## Table of volumes per atom for crystals of space group Cmmm

The volumes per atom in this table belong to 9 crystals of space group Cmmm and result from calculations with PBE in the unnamed plane-wave code. The mean atomic mass is not a result of the calculations. It follows directly from the formula.

```
crystal  mean atomic mass (u)  volume per atom (Å³)
Hf5C3                  116.06                  19.5
MgCdSe                  71.90                  29.3
GaSb3                  108.75                  27.0
LiSi2N2                 18.22                  10.1
Be2B3                   10.09                   7.7
WSi2C3                  46.01                  13.7
Bi2S                   150.01                  29.4
PN                      22.49                  17.6
HfSiO4                  45.10                  10.4
```

As the volume per atom rises, the mean atomic mass tends to rise too. MgCdSe and Hf5C3 go against the tendency. The volume per atom of MgCdSe is larger (29.3 Å³, compared with 19.5 Å³), and still its mean atomic mass is lower: 71.90 u compared with 116.06 u. If you average the volume per atom over the 3 crystals that contain silicon, you get 11.4 Å³. For the remaining crystals you get 21.8 Å³. A similar volume per atom does not guarantee a similar mean atomic mass: MgCdSe and Bi2S have 29.3 Å³ and 29.4 Å³, but 71.90 u and 150.01 u. The volume per atom ranges from 7.7 Å³ for Be2B3 up to 29.4 Å³ for Bi2S.